Results for crystals that contain magnesium: density of states near the Fermi level and formation energy

For 8 crystals that contain magnesium, the density of states near the Fermi level and formation energy were calculated with PBE using SIESTA 5.4.2. The results are collected in the following table. Mean atomic masses are included for reference. They follow from the formula and are not outputs of the calculations.

| crystal | DOS within 0.2 eV of the Fermi level (states/eV per atom) | formation energy (eV/atom) | mean atomic mass (u) |
|---|---|---|---|
| Mg2AlTl (F-43m) | 0.414 | 0.1318 | 69.99 |
| Mg5In (R32) | 0.417 | -0.0474 | 39.39 |
| CaLaMg4 (F-43m) | 0.653 | -0.1302 | 46.03 |
| Li4MgRh2Pb (R3m) | 0.361 | -0.2521 | 58.14 |
| Li2Mg4NiPt (R-3m) | 0.413 | -0.3344 | 45.61 |
| BaMgTa2N4 (I-4m2) | 0.332 | -0.5784 | 72.45 |
| Mg2Cu3O5 (C2/m) | 0.539 | -1.3575 | 31.92 |
| MgCuF4 (Cmmm) | 0.544 | -2.6597 | 27.31 |

- The highest density of states near the Fermi level in the table belongs to CaLaMg4 (0.653 states/eV per atom), the lowest to BaMgTa2N4 (0.332 states/eV per atom).
- Across the table, the mean atomic mass tends to decrease as the density of states near the Fermi level increases, though not in every case.
- Not every pair follows the trend, however. CaLaMg4 has a higher density of states near the Fermi level than Mg5In, with 0.653 states/eV per atom compared with 0.417 states/eV per atom, but its mean atomic mass of 46.03 u is higher than the 39.39 u of Mg5In.
- Although the density of states near the Fermi level is almost identical for Mg2AlTl (0.414 states/eV per atom) and Li2Mg4NiPt (0.413 states/eV per atom), the mean atomic mass is 69.99 u for the former and 45.61 u for the latter.